**Computed density of states near the Fermi level and defect formation energy of point defects in crystals that contain tin**

Below are density of states near the Fermi level and defect formation energy for 12 point defects in crystals that contain tin. Every value comes from PBEsol calculations done in GPAW.

```
crystal,crystal structure,defect,DOS within 0.4 eV of the Fermi level (states/eV per atom),defect formation energy (eV)
Si4SnC,Imm2,"Si vacancy (site 2 of 4), cell of 29 atoms",0.138,-0.442
Ge5Sn3,P-43m,"Sn-on-Ge antisite (next to 1 Ge and 3 Sn), cell of 32 atoms",0.070,0.020
Fe3Sn,Fm-3m,"Fe vacancy (next to 4 Fe and 4 Sn), cell of 31 atoms",0.886,0.125
Si9SnC2,Cm,"H interstitial, cell of 37 atoms",0.154,0.135
Ca2GaSn,Amm2,"Ga-on-Sn antisite, cell of 28 atoms",0.445,0.690
Si5Ge5SnC,Pm,"Ge interstitial, cell of 25 atoms",0.132,0.780
Ge11Sn5,Pmm2,"Ge vacancy (site 4 of 7), cell of 31 atoms",0.214,1.493
Si3Sn2C,P3m1,"C-on-Si antisite (next to 1 C), cell of 24 atoms",0.178,2.052
MgCu4Sn,F-43m,"N interstitial, cell of 25 atoms",0.237,2.180
Nb2SnC,P6_3/mmc,"C vacancy, cell of 31 atoms",0.514,2.198
Si7Sn,P3m1,"Si vacancy (site 3 of 7), cell of 31 atoms",0.190,2.958
SnGeSiC,R3m,"Ge interstitial, cell of 29 atoms",0.127,3.720
```

Of all entries, the Ge interstitial in SnGeSiC comes out with the highest defect formation energy (3.720 eV) and the Si vacancy in Si4SnC with the lowest defect formation energy (−0.442 eV). Across these crystals, density of states near the Fermi level and defect formation energy do not follow each other in any evident way. Defect energies are for neutral defects, with atoms exchanged with the pure elements.